Below are the minimum direct gaps of 14 crystals of space group Pm. The calculations used r2SCAN as implemented in GPAW. Unlike the other columns, the mean atomic mass is fixed by the formula alone.

| crystal | mean atomic mass (u) | minimum direct gap (eV) |
|---|---|---|
| SiGe3Sn2N8 | 42.5 | 1.913 |
| Al3InP4 | 40.0 | 2.102 |
| Cd5Hg3Te8 | 136.5 | 0.468 |
| HfSi5N8 | 30.8 | 3.485 |
| Mg3Cd3Te4S2 | 82.1 | 1.286 |
| MgZnO2 | 30.4 | 2.511 |
| Al4AsP3 | 34.5 | 2.150 |
| Nb2SbAsO10 | 38.7 | 0.698 |
| AlIn2AsN4 | 48.4 | 0.744 |
| HfSi2GeO8 | 36.3 | 2.583 |
| Si2GeSn3N8 | 42.6 | 1.753 |
| ZrSiC2 | 35.8 | 0.875 |
| La2Y2N3F3 | 55.5 | 2.476 |
| MgHg3Se4 | 117.7 | 0.236 |

There is a tendency for the minimum direct gap to be smaller when the mean atomic mass is higher. La2Y2N3F3 and ZrSiC2 run counter to this tendency. The mean atomic mass of La2Y2N3F3 (55.5 u) exceeds that of ZrSiC2 (35.8 u), whereas the minimum direct gap of La2Y2N3F3 (2.476 eV) is larger than that of ZrSiC2 (0.875 eV). Mg3Cd3Te4S2 and Nb2SbAsO10 also go against the tendency. With 82.1 u, Mg3Cd3Te4S2 has a higher mean atomic mass than Nb2SbAsO10 with 38.7 u. Its minimum direct gap is nevertheless larger: 1.286 eV against 0.698 eV. With a mean atomic mass of 36.3 u for HfSi2GeO8 and 35.8 u for ZrSiC2, the two are close, yet their minimum direct gaps differ: 2.583 eV against 0.875 eV.

Not all of these crystals are necessarily possible to make, and calculations of this kind cannot decide this. Some exist only on paper.